Table of formation energy and band gap for crystals that contain lanthanum

The formation energy and band gap were calculated for 11 crystals that contain lanthanum. The method is r2SCAN. The program is VASP.

| crystal | formation energy (eV/atom) | band gap (eV) |
|---|---|---|
| LaNbO4 (C2/c) | -3.491 | 4.263 |
| La2HfTiO7 (Imma) | -3.796 | 3.551 |
| La3LuO6 (Pm) | -3.745 | 4.215 |
| La2ZrS2N2 (P-6m2) | -1.669 | 0.638 |
| LaFe2BiO6 (R-3) | -1.951 | 1.074 |
| LaNbAlPbO6 (P4/nmm) | -2.877 | 0.000 |
| La2AlBiO6 (P4/mmm) | -2.598 | 0.000 |
| LaBi3 (Cu3Au type) | -0.613 | 0.000 |
| LaNi2Ge2 (I4/mmm) | -0.716 | 0.000 |
| La10Sn6ICl (P-31m) | -1.132 | 0.000 |
| La2AsN (Imma) | -1.444 | 0.000 |

Crystals with a higher formation energy mostly have a smaller band gap. Compare La2ZrS2N2 and LaNbAlPbO6. La2ZrS2N2 has a higher formation energy, -1.669 eV/atom against -2.877 eV/atom. Yet its band gap is larger, 0.638 eV against 0.000 eV. A further exception is LaNbO4 compared with La2HfTiO7. The formation energy of LaNbO4 is higher, -3.491 eV/atom compared with -3.796 eV/atom. Yet its band gap, 4.263 eV, is larger than the 3.551 eV of La2HfTiO7. The formation energy is highest for LaBi3 (-0.613 eV/atom) and lowest for La2HfTiO7 (-3.796 eV/atom). Mean formation energy of the 6 crystals that contain oxygen: -3.076 eV/atom. Mean formation energy of the others: -1.115 eV/atom.

Some of these crystals exist only on paper. Calculations of this kind do not show which ones can be made.